## Table of crystals of space group Cmmm that contain nitrogen: mean nearest-neighbour distance, bulk modulus and shear modulus

Calculated mean nearest-neighbour distance, bulk modulus and shear modulus are given for 14 crystals of space group Cmmm that contain nitrogen. The calculations were done with SevenNet-0 in SevenNet.

| crystal | mean nearest-neighbour distance (Å) | bulk modulus (GPa) | shear modulus (GPa) |
|---|---|---|---|
| YIn7N8 | 2.35 | 154.6 | 64.1 |
| YSc2InN4 | 2.32 | 178.6 | 78.9 |
| La2Sc4GaInN8 | 2.25 | 183.5 | 70.9 |
| YAlIn2N4 | 2.24 | 188.5 | 79.2 |
| ScAlIn2N4 | 2.22 | 190.6 | 79.4 |
| YSc7N8 | 2.25 | 195.8 | 103.9 |
| Sc2GaInN4 | 2.24 | 204.1 | 101.1 |
| Zr3HfN4 | 2.28 | 266.8 | 98.2 |
| YAl7N8 | 2.00 | 270.1 | 145.9 |
| ZrHf3N4 | 2.26 | 274.8 | 93.7 |
| Ti6CN5 | 2.12 | 277.0 | 154.5 |
| Nb4CN3 | 2.19 | 281.5 | 75.1 |
| Hf2TiNbN4 | 2.20 | 288.9 | 94.0 |
| Nb5MoN6 | 2.10 | 307.3 | 88.5 |

In most cases, a higher bulk modulus goes with a smaller mean nearest-neighbour distance. Exceptions may occur. ZrHf3N4 is an exception. Its bulk modulus is higher than that of ScAlIn2N4 (274.8 GPa against 190.6 GPa). Yet its mean nearest-neighbour distance, 2.26 Å, is larger than that of ScAlIn2N4, 2.22 Å. Zr3HfN4 and YAlIn2N4 also go against the tendency. Zr3HfN4 has the higher bulk modulus (266.8 GPa against 188.5 GPa). Yet its mean nearest-neighbour distance is larger than that of YAlIn2N4: 2.28 Å against 2.24 Å.